# Calculated Young's modulus, formation energy and bulk modulus for crystals that contain indium

Here are 10 crystals that contain indium with their Young's modulus, formation energy and bulk modulus. These values come from PET-OMAD-S calculations run in UPET.

| crystal | structure | Young's modulus (GPa) | formation energy (eV/atom) | bulk modulus (GPa) |
|---|---|---|---|---|
| Sc5In2N7 | Immm | 306.9 | −1.4151 | 192.8 |
| Sc5In2N7 | C2/m | 302.3 | −1.4219 | 191.4 |
| YSc2InN4 | Cmme | 292.8 | −1.4194 | 179.6 |
| Al2InB3N6 | P3m1 | 279.4 | −0.6805 | 224.3 |
| HfInPd2 | Heusler | 110.8 | −0.7170 | 150.5 |
| AlIn3SbN3 | Pmm2 | 99.7 | −0.0048 | 99.0 |
| InBSbAs | R3m | 92.1 | 0.2175 | 67.4 |
| GaIn2As2N | Imm2 | 83.7 | −0.0499 | 73.4 |
| In4As3P | R3m | 69.0 | −0.1944 | 55.3 |
| GaInSbN | Pm | 37.5 | 0.0713 | 40.2 |

There is a general tendency for the formation energy to be lower when the Young's modulus is higher, but it is a tendency, not a strict rule. Compare AlIn3SbN3 with In4As3P. Although AlIn3SbN3 has the higher Young's modulus, 99.7 GPa against 69.0 GPa, its formation energy of −0.0048 eV/atom is higher than that of In4As3P, −0.1944 eV/atom.